### Crystals of the NiAs type: volume per atom and lattice parameter c

For 8 crystals of the NiAs type we calculated the volume per atom and lattice parameter c with WC, running GPAW, and the results are summarised below.

| crystal | volume per atom (Å³) | c (Å) |
|---|---|---|
| PbTe | 33.78 | 7.85 |
| AuBi | 25.23 | 5.58 |
| AuPb | 24.95 | 5.64 |
| AuSn | 22.72 | 5.59 |
| AgSn | 22.52 | 5.53 |
| ZrN | 11.76 | 5.44 |
| TaN | 10.50 | 5.58 |
| NbN | 10.42 | 5.51 |

On the whole, the volume per atom is larger where the lattice parameter c is larger. One exception is AuSn, whose lattice parameter c of 5.59 Å is larger than the 5.58 Å of AuBi, whilst its volume per atom, 22.72 Å³, is smaller than 25.23 Å³. The largest volume per atom belongs to PbTe (33.78 Å³), the smallest volume per atom to NbN (10.42 Å³). The mean volume per atom is 10.89 Å³ for the 3 crystals that contain nitrogen and 25.84 Å³ for the others. AgSn and ZrN have nearly the same lattice parameter c (5.53 Å and 5.44 Å) but clearly different volumes per atom (22.52 Å³ and 11.76 Å³).